The data cover 14 crystals of space group C2/c. For each one the table gives the band gap, formation energy and effective electron mass. We calculated them with r2SCAN, using VASP.

| crystal | band gap (eV) | formation energy (eV/atom) | electron mass (mₑ) |
|---|---|---|---|
| YIn2N3 | 1.3 | -0.6502 | 0.155 |
| YGa2N3 | 2.1 | -0.7204 | 0.188 |
| Cu2PbO2 | 0.9 | -0.8203 | 0.413 |
| KSbS2 | 1.8 | -0.8753 | 0.487 |
| Na3BSeS2 | 2.8 | -1.0860 | 1.334 |
| YSc2In2N5 | 1.9 | -1.2393 | 0.714 |
| YAl2N3 | 2.1 | -1.3997 | 0.433 |
| Ga2Ge2O7 | 3.5 | -1.9290 | 0.311 |
| NaCdBO3 | 2.7 | -2.0151 | 0.443 |
| NaMgGaO3 | 2.9 | -2.1267 | 0.350 |
| Hf2N2O | 2.5 | -2.5185 | 0.775 |
| MgZnSi2O6 | 4.7 | -2.8119 | 0.474 |
| LuAlSi2O7 | 5.1 | -3.2462 | 0.448 |
| YScSi2O7 | 5.0 | -3.4973 | 2.735 |

Among these crystals, the formation energy of YIn2N3 is highest, at -0.6502 eV/atom. The formation energy of YScSi2O7 is lowest, at -3.4973 eV/atom. As a rule of thumb, a higher formation energy comes with a smaller band gap in this table. Some crystals do not follow it. One exception is Ga2Ge2O7. It has a higher formation energy than Hf2N2O (-1.9290 eV/atom against -2.5185 eV/atom), but its band gap is larger (3.5 eV against 2.5 eV). For the 3 crystals that contain silicon, the formation energy averages -3.1851 eV/atom. For the remaining crystals it averages -1.3982 eV/atom. Going down the group for one element, the formation energy rises without a break: YAl2N3 -1.3997 eV/atom, YGa2N3 -0.7204 eV/atom, YIn2N3 -0.6502 eV/atom.